Crystals of space group P-43m: band gaps

Below are 11 crystals of space group P-43m with their band gaps. The values come from PBEsol+D3(BJ) calculations run in GPAW. The crystal structures were relaxed beforehand with PBEsol. The mean atomic mass is taken from the formula of each crystal. It is not a result of the calculations.

```
crystal	band gap (eV)	mean atomic mass (u)
Zn3BeSe4	1.88	65.13
ZnHg3Te4	0.00	147.19
Cd4SeS3	0.86	78.10
Cu3Ag2Se4	0.00	80.25
Be4SeS3	3.75	26.40
B4SbP3	0.80	32.24
Zn3HgTe4	0.69	113.39
Zn4SeS3	1.81	54.58
ZnBe3Se4	2.73	51.04
Rb4GeS4	2.20	60.30
B4Sb3P	0.77	54.94
```

The mean atomic mass mostly runs against the band gap. A larger band gap usually comes with a lower mean atomic mass. Not every crystal fits. Rb4GeS4 has the larger band gap (2.20 eV, against 0.80 eV for B4SbP3) but the higher mean atomic mass (60.30 u, against 32.24 u).

Likewise, Zn3BeSe4 has a larger band gap than B4Sb3P (1.88 eV against 0.77 eV), while its mean atomic mass is higher (65.13 u against 54.94 u). Splitting the table helps here. The 3 crystals that contain beryllium have a mean band gap of 2.79 eV, the others one of 0.89 eV.

PBEsol+D3(BJ) usually gives band gaps that are smaller than those measured.